The table below lists the electron affinity and ionisation energy of 18 films with (100) faces that contain oxygen, all calculated with PBE in VASP. Before these calculations, the structures had been relaxed with PBEsol.

| crystal | crystal structure | film | electron affinity (eV) | ionisation energy (eV) |
|---|---|---|---|---|
| SiGeO4(100) | Pmn2_1 | 5.6 Å | 5.2 | 8.03 |
| HgSO4(100) | Pmn2_1 | 13.1 Å | 5.9 | 7.54 |
| Zr2SeO3(100) | – | 10 Å, Se at the surface | 5.0 | 5.66 |
| Al2O3(100) | C2/m | 17.2 Å | 2.5 | 6.81 |
| InHO2(100) | Pmn2_1 | 6.6 Å | 4.9 | 6.69 |
| Mg5Zn2O7(100) | C2/m | 9.4 Å | 2.6 | 4.60 |
| BaBiBrO2(100) | I4mm | 6.1 Å | 3.1 | 4.67 |
| LaNbSi2O8(100) | I-4m2 | 10.3 Å | 4.4 | 6.92 |
| GeO2(100) | – | 11 Å, O at the surface | 6.3 | 8.44 |
| HfGeO4(100) | Cmmm | 13.0 Å | 6.7 | 7.91 |
| ZrTiO4(100) | Pmn2_1 | 7.8 Å | 3.5 | 7.33 |
| WSiO4(100) | Cmmm | 6.4 Å | 4.8 | 4.89 |
| ZrO2(100) | Pca2_1 | 10.5 Å | 3.7 | 7.29 |
| BaSrHf2O6(100) | I-42m | 11.6 Å | 2.1 | 5.79 |
| HfTiO4(100) | C2/m | 10.1 Å | 3.7 | 5.93 |
| KLaC2O6(100) | Pmn2_1 | 10.2 Å | 2.3 | 5.84 |
| NbAlO4(100) | C2/m | 5.8 Å | 3.8 | 7.54 |
| CsRbO2(100) | Imm2 | 4.2 Å | 1.0 | 1.93 |

GeO2(100) has the highest ionisation energy in the table at 8.44 eV, and CsRbO2(100) the lowest at 1.93 eV. Electron affinity and ionisation energy tend to move together here. The crystals with a larger electron affinity mostly show a higher ionisation energy. Compare Zr2SeO3(100) and ZrTiO4(100): Zr2SeO3(100) has an electron affinity of 5.0 eV and ZrTiO4(100) one of 3.5 eV, so Zr2SeO3(100) has the larger electron affinity. Its ionisation energy is lower, though: 5.66 eV for Zr2SeO3(100), 7.33 eV for ZrTiO4(100). For the 3 crystals that contain germanium, the ionisation energy averages 8.13 eV. The others average 5.96 eV.